Using SIESTA with PBEsol, we calculated the volumes per atom for 10 crystals with the cubic perovskite structure. The table shows what came out. The column with the mean atomic mass needs no calculation, since the formula fixes it.

| crystal | volume per atom (Å³) | mean atomic mass (u) |
|---|---|---|
| YGaRh3 | 18.53 | 93 |
| GeSiO3 | 9.22 | 30 |
| MgVO3 | 10.31 | 25 |
| SrGeO3 | 11.29 | 42 |
| SrPbO3 | 15.51 | 69 |
| SrInH3 | 14.97 | 41 |
| PbBiO3 | 16.24 | 93 |
| SrCuH3 | 10.21 | 31 |
| MgNbO3 | 12.48 | 33 |
| SrSnO3 | 13.63 | 51 |

The largest volume per atom belongs to YGaRh3 (18.53 Å³). The smallest volume per atom belongs to GeSiO3 (9.22 Å³). On the whole, the volume per atom goes up with the mean atomic mass: where the mean atomic mass is higher, the volume per atom tends to be larger too. Not every pair fits. GeSiO3 has a mean atomic mass of 30 u and MgVO3 one of 25 u, so the mean atomic mass of GeSiO3 is higher, but the volume per atom of GeSiO3 is smaller: 9.22 Å³, compared with 10.31 Å³ for MgVO3. The series SrGeO3 11.29 Å³, SrSnO3 13.63 Å³, SrPbO3 15.51 Å³ swaps one element for the next one down its group, and each step raises the volume per atom.